**A look at degree of spin polarisation near the Fermi level and density of states near the Fermi level in crystals of space group I4/mmm**

Calculations with WC in SIESTA give the degree of spin polarisation near the Fermi level and density of states near the Fermi level of 6 crystals of space group I4/mmm, collected in the table below. These values rest on structures that had already been relaxed with a different method, PBE. Of all the numbers in the table, only the mean atomic mass is fixed by the formula instead of calculated.

| crystal | degree of spin polarisation (%) | DOS within 0.2 eV of the Fermi level (states/eV per atom) | mean atomic mass (u) |
|---|---|---|---|
| MnFe3Ni4 | 39.28 | 0.9 | 57 |
| CoNi2Cu2 | 73.61 | 1.3 | 61 |
| LaMn2Si2 | 18.49 | 0.6 | 61 |
| CrHg2O4 | 20.78 | 0.3 | 74 |
| MnFe3Pd4 | 68.68 | 0.9 | 81 |
| MnFe3Pt4 | 42.90 | 0.9 | 125 |

As a rule, density of states near the Fermi level and degree of spin polarisation near the Fermi level rise together in this table. The tendency has exceptions, among them LaMn2Si2 and CrHg2O4. Although the density of states near the Fermi level of LaMn2Si2 is higher, at 0.6 states/eV per atom against 0.3 states/eV per atom, its degree of spin polarisation near the Fermi level is lower: 18.49 % against 20.78 %. Consider MnFe3Ni4 39.28 %, MnFe3Pd4 68.68 %, MnFe3Pt4 42.90 %. One element moves down its group at each step, but the degree of spin polarisation near the Fermi level goes up at some steps and down at others. Looking at degree of spin polarisation near the Fermi level alone, CoNi2Cu2 leads with 73.61 %, and LaMn2Si2 trails with 18.49 %.